Exercise: comparing density, mean nearest-neighbour distance and density of states near the Fermi level across crystals that contain aluminium

Here are 13 crystals that contain aluminium together with their density, mean nearest-neighbour distance and density of states near the Fermi level. These values are calculated, not measured: the method is vdW-DF-cx, and the program is SIESTA.

| crystal | structure | density (g/cm³) | mean nearest-neighbour distance (Å) | DOS within 0.2 eV of the Fermi level (states/eV per atom) |
|---|---|---|---|---|
| AlAgNCl | R3m | 3.923 | 2.086 | 0.46 |
| AlAuNCl | R3m | 5.904 | 2.107 | 0.53 |
| Al3Ni2Cu3 | C2/m | 6.599 | 2.414 | 0.34 |
| Al3NiIrRu | P3m1 | 9.222 | 2.535 | 0.41 |
| Al2NiRu | P4/mmm | 6.994 | 2.546 | 0.25 |
| Al2RhRu | P4/mmm | 8.010 | 2.590 | 0.40 |
| Al3Ir | R-3m | 7.399 | 2.639 | 0.40 |
| NbAl3 | I4/mmm | 4.546 | 2.717 | 0.13 |
| LaAlGe | I4_1md | 5.687 | 2.743 | 0.18 |
| Hf2Al3Au | R-3m | 10.164 | 2.775 | 0.70 |
| HfAl3 | I4/mmm | 6.276 | 2.783 | 0.32 |
| ScAl2 | cubic Laves | 3.036 | 2.828 | 0.60 |
| Mg7Al | P-6m2 | 1.857 | 3.115 | 0.41 |

If we sort the crystals by density, the density of states near the Fermi level values come out in no recognisable order.